## Elastic constant C33 and longitudinal speed of sound across a set of crystals of three elements

For 9 crystals of three elements, we calculated the elastic constant C33 and longitudinal speed of sound with PET-OMat-S, running UPET 0.3.1. Here is what came out. The mean atomic mass in the table follows from the formula alone, so no calculation was needed for it.

| crystal | structure | C33 (GPa) | longitudinal speed of sound (km/s) | mean atomic mass (u) |
|---|---|---|---|---|
| HfTi5O6 | P-6 | 413 | 7.9 | 42.8 |
| Ti2AlMo | P4/mmm | 179 | 6.1 | 54.7 |
| Al3NiAg | P3m1 | 220 | 6.1 | 49.5 |
| TaAl2Ru3 | P4/mmm | 385 | 5.9 | 89.7 |
| HfVN2 | R3m | 325 | 5.8 | 64.4 |
| FeRe3Si4 | R3 | 360 | 5.6 | 90.9 |
| BeHgS2 | R3m | 158 | 4.2 | 68.4 |
| Na3AuCl4 | I4/mmm | 34 | 3.4 | 51.0 |
| Hg2SeS | R-3m | 87 | 3.1 | 128.1 |

As a rough rule here, the higher the elastic constant C33, the higher the longitudinal speed of sound. Compare FeRe3Si4 with Ti2AlMo. The elastic constant C33 is higher for FeRe3Si4 (360 GPa against 179 GPa), but the longitudinal speed of sound of FeRe3Si4 is lower (5.6 km/s against 6.1 km/s). At the top end of the elastic constant C33 column is HfTi5O6 (413 GPa), and at the bottom end is Na3AuCl4 (34 GPa).